Crystals that contain silicon: volume per atom and density

Calculated values of volume per atom and density are given below for 19 crystals that contain silicon. All were obtained with WC using SIESTA 5.4.2. Some of these crystals exist only on paper, and calculations of this kind do not show whether all of them can be made.

```json
[
  {"crystal": "Ca3SiS", "structure": "P3m1", "volume per atom (Å³)": 27.27, "density (g/cm³)": 2.2},
  {"crystal": "Ca2Si", "structure": "Pnma", "volume per atom (Å³)": 26.81, "density (g/cm³)": 2.2},
  {"crystal": "Si5C3", "structure": "P-43m", "volume per atom (Å³)": 12.70, "density (g/cm³)": 2.9},
  {"crystal": "SiC", "structure": "P6_3mc", "volume per atom (Å³)": 10.51, "density (g/cm³)": 3.2},
  {"crystal": "Si4Sn", "structure": "Cm", "volume per atom (Å³)": 22.81, "density (g/cm³)": 3.4},
  {"crystal": "Si3N4", "structure": "I-43d", "volume per atom (Å³)": 9.71, "density (g/cm³)": 3.4},
  {"crystal": "SrSi2", "structure": "P4_332", "volume per atom (Å³)": 23.07, "density (g/cm³)": 3.4},
  {"crystal": "Zr3Si3N8", "structure": "Pm", "volume per atom (Å³)": 13.60, "density (g/cm³)": 4.1},
  {"crystal": "Ti4Si7Ge", "structure": "C2", "volume per atom (Å³)": 14.15, "density (g/cm³)": 4.5},
  {"crystal": "SiGe6Sn", "structure": "R3m", "volume per atom (Å³)": 24.53, "density (g/cm³)": 4.9},
  {"crystal": "Ti5NiSi2B", "structure": "Amm2", "volume per atom (Å³)": 13.56, "density (g/cm³)": 5.0},
  {"crystal": "Zn2SiSnAs4", "structure": "I-4", "volume per atom (Å³)": 23.55, "density (g/cm³)": 5.1},
  {"crystal": "ZrTi2NbSi4", "structure": "Pmmm", "volume per atom (Å³)": 15.52, "density (g/cm³)": 5.2},
  {"crystal": "TiNiSi", "structure": "Pnma", "volume per atom (Å³)": 12.89, "density (g/cm³)": 5.8},
  {"crystal": "In4SiO8", "structure": "C2/m", "volume per atom (Å³)": 12.95, "density (g/cm³)": 6.1},
  {"crystal": "Hf3Si3N8", "structure": "Pm", "volume per atom (Å³)": 13.37, "density (g/cm³)": 6.5},
  {"crystal": "Co2Ni2Si3Ge", "structure": "Pm", "volume per atom (Å³)": 12.06, "density (g/cm³)": 6.7},
  {"crystal": "Zr3Hf5Si8", "structure": "Pm", "volume per atom (Å³)": 17.03, "density (g/cm³)": 8.5},
  {"crystal": "Pt2Ru2Si3Ge", "structure": "Pm", "volume per atom (Å³)": 14.51, "density (g/cm³)": 10.7}
]
```

- The 4 crystals that contain germanium have a mean density of 6.7 g/cm³, the others one of 4.5 g/cm³.
- No clear relation between the volume per atom and the density is apparent in this table.
- The mean atomic mass, in u, divided by the volume per atom, in Å³, gives the density once the quotient is multiplied by 1.6605. The result is then in g/cm³.